The electronic permittivity and maximum zone-centre phonon frequency without LO shift shown here for 20 crystals of space group P-6m2 come from PBE calculations run in VASP.

| crystal | electronic relative permittivity | max. phonon at Γ, no LO shift (cm⁻¹) |
|---|---|---|
| Rb3BrCl2 | 2.4 | 149.2 |
| Ca2SeS | 4.2 | 220.4 |
| Y2Te2Se | 7.5 | 245.6 |
| Ca3Se2S | 5.4 | 278.2 |
| Y2Te2S | 7.3 | 319.6 |
| Li3BrCl2 | 3.1 | 395.8 |
| La2ZnP2Te | 8.2 | 417.4 |
| Y2MgS4 | 4.9 | 428.1 |
| RbCa4AsO3 | 4.4 | 479.9 |
| LiScO2 | 3.9 | 515.1 |
| ScGaIn2O6 | 4.7 | 620.8 |
| LuGaIn2O6 | 4.6 | 656.3 |
| Lu2GaInO6 | 4.2 | 659.5 |
| AlGaIn2O6 | 4.3 | 694.3 |
| Al2CuAgO4 | 5.7 | 778.3 |
| YBe2N2Cl | 6.2 | 801.3 |
| YHSe | 8.8 | 1052.0 |
| TiSiO4 | 2.6 | 1165.1 |
| KCdCO3F | 2.8 | 1415.2 |
| KCaCO3F | 2.4 | 1429.5 |

The highest maximum zone-centre phonon frequency without LO shift in the table belongs to KCaCO3F (1429.5 cm⁻¹), the lowest to Rb3BrCl2 (149.2 cm⁻¹). In these data, electronic permittivity and maximum zone-centre phonon frequency without LO shift do not appear to be related in any clear way. The 10 crystals that contain oxygen have a mean maximum zone-centre phonon frequency without LO shift of 841.4 cm⁻¹, the others one of 430.8 cm⁻¹.